### Table: band gap, ionisation energy and electron affinity of films with (110) faces

Below are 7 films with (110) faces. Their band gap, ionisation energy and electron affinity come from calculations with PBE+D3, run in PySCF. A different method, PBEsol, was used to relax the structures first.

| crystal | crystal structure | film | band gap (eV) | ionisation energy (eV) | electron affinity (eV) |
|---|---|---|---|---|---|
| In2SbP(110) | – | 8 Å, Sb at the surface | 0.521 | 4.242 | 3.720 |
| In2SbAs(110) | – | 9 Å, Sb at the surface | 0.673 | 4.411 | 3.737 |
| InAs(110) | – | 9 Å, As at the surface | 0.896 | 4.896 | 4.000 |
| RbBr(110) | CsCl type | 8.6 Å | 3.654 | 5.228 | 1.575 |
| InP(110) | – | 8 Å, P at the surface | 1.330 | 5.306 | 3.975 |
| GaP(110) | zinc blende | 11.5 Å | 1.145 | 5.306 | 4.162 |
| LiCl(110) | rock salt | 14.3 Å | 5.211 | 6.790 | 1.579 |

The band gap is largest for LiCl(110) (5.211 eV) and smallest for In2SbP(110) (0.521 eV). For most crystals here, the band gap and the ionisation energy change in the same direction. A larger band gap usually comes with a higher ionisation energy. Not every pair fits. Compare RbBr(110) (band gap 3.654 eV, ionisation energy 5.228 eV) with GaP(110) (band gap 1.145 eV, ionisation energy 5.306 eV). The band gap is larger for RbBr(110), and yet the ionisation energy is lower.